Values of lattice parameter a, minimum optical phonon frequency and shear modulus in crystals of space group F-43m that contain sulfur

The table covers 6 crystals of space group F-43m that contain sulfur. Their lattice parameter a, minimum optical phonon frequency and shear modulus were obtained from calculations with PET-OMAD-S in UPET 0.3.1.

```
crystal      a (Å)  min. optical phonon at Γ (cm⁻¹)  shear modulus (GPa)
GaIn4CuS8  10.5326                            39.54                  8.2
HfTeS      10.8505                            45.24                 15.8
ReTeS      10.0412                            85.88                 39.2
MoTeS      10.1532                            69.78                 15.6
MgIn4CdS8  10.8072                            51.29                 22.2
WTeS       10.1525                            74.73                 24.0
```

ReTeS marks the upper end of the minimum optical phonon frequency range with 85.88 cm⁻¹, and GaIn4CuS8 the lower end with 39.54 cm⁻¹. Crystals with a larger lattice parameter a tend to have a lower minimum optical phonon frequency. HfTeS and GaIn4CuS8 do not follow this: HfTeS has the larger lattice parameter a (10.8505 Å against 10.5326 Å), but its minimum optical phonon frequency is higher (45.24 cm⁻¹ against 39.54 cm⁻¹).